This table holds calculated density of states near the Fermi level, degree of spin polarisation near the Fermi level and net spin moment per atom for 7 crystals of space group Cmmm. The method was optB88-vdW, run in SIESTA. The crystal structures were relaxed beforehand with PBE.

| crystal | DOS within 0.2 eV of the Fermi level (states/eV per atom) | degree of spin polarisation (%) | net moment per atom (μB) |
|---|---|---|---|
| Fe7Ni | 0.991 | 14 | 2.1 |
| FeRu | 1.323 | 3 | 1.6 |
| CoRu | 1.664 | 23 | 1.1 |
| Fe7Pd | 0.912 | 5 | 2.1 |
| Fe7Pt | 0.904 | 2 | 2.2 |
| RuOs | 1.523 | 9 | 0.4 |
| TiVO4 | 0.489 | 100 | 0.2 |

Fe7Pt has the largest net spin moment per atom in the table, at 2.2 μB. TiVO4 has the smallest, at 0.2 μB. Crystals with a higher degree of spin polarisation near the Fermi level mostly have a smaller net spin moment per atom. Check Fe7Ni and FeRu for yourself. Fe7Ni has the higher degree of spin polarisation near the Fermi level (14 %, against 3 % for FeRu), yet its net spin moment per atom (2.1 μB) is larger than that of FeRu (1.6 μB).